**Calculated volume per atom and minimum direct gap for crystals with the zinc-blende structure**

For 6 crystals with the zinc-blende structure, the volume per atom and minimum direct gap were calculated with PBE+SOC using SIESTA, and the results are given below.

| crystal | volume per atom (Å³) | minimum direct gap (eV) |
|---|---|---|
| ZnO | 12.438 | 0.80 |
| GaP | 21.239 | 1.57 |
| AlAs | 23.784 | 1.81 |
| MgTe | 35.046 | 2.14 |
| MgS | 23.620 | 3.30 |
| CsF | 35.790 | 5.01 |

Crystals with a larger volume per atom mostly had a larger minimum direct gap as well. AlAs was an exception when compared with MgS. Its volume per atom was larger, 23.784 Å³ against 23.620 Å³, and yet its minimum direct gap was smaller, 1.81 eV against 3.30 eV. The largest minimum direct gap was found for CsF, at 5.01 eV. The smallest minimum direct gap belonged to ZnO, at 0.80 eV.